Below, 7 crystals that contain oxygen are listed together with their Young's modulus, maximum zone-centre phonon frequency without LO shift and elastic constant C44. All values were computed in SevenNet with SevenNet-l3i5. Not all of these crystals are necessarily makeable, and calculations of this kind do not decide the matter. Some exist only on paper.

<table>
<tr><th>crystal</th><th>structure</th><th>Young's modulus (GPa)</th><th>max. phonon at Γ, no LO shift (cm⁻¹)</th><th>C44 (GPa)</th></tr>
<tr><td>Nb2CO</td><td>R-3m</td><td>82.1</td><td>677.60</td><td>16</td></tr>
<tr><td>BaSrTaInO6</td><td>F-43m</td><td>104.1</td><td>813.15</td><td>21</td></tr>
<tr><td>Cd4SiSnO8</td><td>F-43m</td><td>90.0</td><td>732.63</td><td>37</td></tr>
<tr><td>VGaSi2O8</td><td>I-4m2</td><td>196.2</td><td>952.65</td><td>52</td></tr>
<tr><td>Mg2GeO4</td><td>I-42d</td><td>102.2</td><td>736.20</td><td>60</td></tr>
<tr><td>ZrO2</td><td>fluorite</td><td>247.1</td><td>547.10</td><td>61</td></tr>
<tr><td>Ba2RuSnO6</td><td>Fm-3m</td><td>181.1</td><td>699.28</td><td>70</td></tr>
</table>

A higher elastic constant C44 is, for most entries, accompanied by a higher Young's modulus. The trend does not hold for Cd4SiSnO8 and BaSrTaInO6. Although the elastic constant C44 of Cd4SiSnO8, 37 GPa, is higher than that of BaSrTaInO6, 21 GPa, the Young's modulus of Cd4SiSnO8 (90.0 GPa) is lower than that of BaSrTaInO6 (104.1 GPa). The highest elastic constant C44 in the table belongs to Ba2RuSnO6 (70 GPa), the lowest elastic constant C44 to Nb2CO (16 GPa).